# Computed band gaps of crystals of three elements

The table gives band gaps of 11 crystals of three elements. These are calculated values, obtained with HSEsol in VASP. The input structures had already been relaxed using PBEsol. Note on the mass column: it is taken from the formula and was not calculated.

| crystal | structure | band gap (eV) | mean atomic mass (u) |
|---|---|---|---|
| BaPbO3 | cubic perovskite | 0.00 | 78.51 |
| MgPbS2 | P4/mmm | 0.00 | 73.91 |
| NaAg2Sb | Heusler | 0.00 | 90.12 |
| MgHg2Te3 | I-4m2 | 0.80 | 134.71 |
| Sc3AlN4 | Cmmm | 1.22 | 27.23 |
| Mg4SnN4 | P-43m | 1.83 | 30.22 |
| ScAlN2 | Pmmn | 1.90 | 24.99 |
| Ga3AsP2 | I-4m2 | 2.05 | 57.67 |
| KMgH3 | cubic perovskite | 3.46 | 13.29 |
| La2SO2 | P-3m1 | 4.06 | 68.38 |
| KMgF3 | cubic perovskite | 9.39 | 24.08 |

Sorting by mean atomic mass roughly reverses the order by band gap. A higher mean atomic mass mostly means a smaller band gap. La2SO2 and Sc3AlN4 go against this. La2SO2 has the higher mean atomic mass (68.38 u against 27.23 u), yet its band gap is larger: 4.06 eV against 1.22 eV. MgHg2Te3 and BaPbO3 are another exception. MgHg2Te3 has the higher mean atomic mass (134.71 u against 78.51 u), but its band gap is larger (0.80 eV against 0.00 eV).